Calculated density, volume per atom and effective electron mass of crystals that contain carbon

Calculations with PBEsol in VASP 6.6.1 were carried out for 7 crystals that contain carbon, and the resulting density, volume per atom and effective electron mass are collected below. The mean atomic mass follows directly from the formula of each crystal and is not a calculated result.

| crystal | density (g/cm³) | mean atomic mass (u) | volume per atom (Å³) | electron mass (mₑ) |
|---|---|---|---|---|
| CsKPtC2 (P2/c) | 5.0 | 78.2 | 25.78 | 0.32 |
| Si3GeC4 (Cm) | 4.0 | 25.6 | 10.73 | 0.36 |
| Si4PbC5 (P3m1) | 5.4 | 38.0 | 11.71 | 0.53 |
| ZnP2C (I-42d) | 2.5 | 34.8 | 23.59 | 0.57 |
| LiMgAgC2O6 (R3) | 3.8 | 23.6 | 10.26 | 0.87 |
| HfSi4GeC6 (P3m1) | 5.3 | 36.3 | 11.47 | 0.90 |
| K2CaC2O6 (R-3m) | 2.6 | 21.7 | 13.65 | 0.92 |

The density is highest for Si4PbC5, with 5.4 g/cm³, and lowest for ZnP2C, with 2.5 g/cm³. On the whole, the density is higher where the mean atomic mass is higher, although the tendency is not strict.

One departure from this is found for ZnP2C compared with LiMgAgC2O6. The mean atomic mass is higher for ZnP2C (34.8 u against 23.6 u), but the density is lower (2.5 g/cm³ against 3.8 g/cm³). For ZnP2C, heavier atoms are found than for LiMgAgC2O6, yet a lower density. More room is taken up per atom in ZnP2C, 23.59 Å³ against 10.26 Å³, which fully explains this because density is mean atomic mass over volume per atom. Averaged over the 3 crystals that contain silicon, the density is 4.9 g/cm³. For the remaining crystals the average is 3.5 g/cm³.